Here we look at 13 crystals of space group P3m1. Their band gap and volume per atom were calculated in the unnamed code with r2SCAN+D3(BJ), and the table below shows the results.

```
crystal	band gap (eV)	volume per atom (Å³)
Nb2SeS3	0.000	20.235
NbMo3C2N2	0.000	10.326
Nb2Te3Se	0.000	25.996
B5Sb3N8	0.000	11.707
NaTiWO4	0.000	10.720
Sn2Se3S	0.000	24.385
AlGa2SbAs2	0.153	24.584
MgGeN2	0.706	11.786
ZrSn2Se2S4	0.893	23.866
TiPBr	1.392	21.841
BiTeI	1.496	38.598
ScAl2InN4	1.985	12.530
GaAlN2	3.464	10.798
```

Knowing the band gap of a crystal here tells you little about its volume per atom, since the two show no clear connection. Grouping the crystals gives the following means for the band gap: 1.867 eV for the 3 that contain aluminium, and 0.449 eV for the remainder.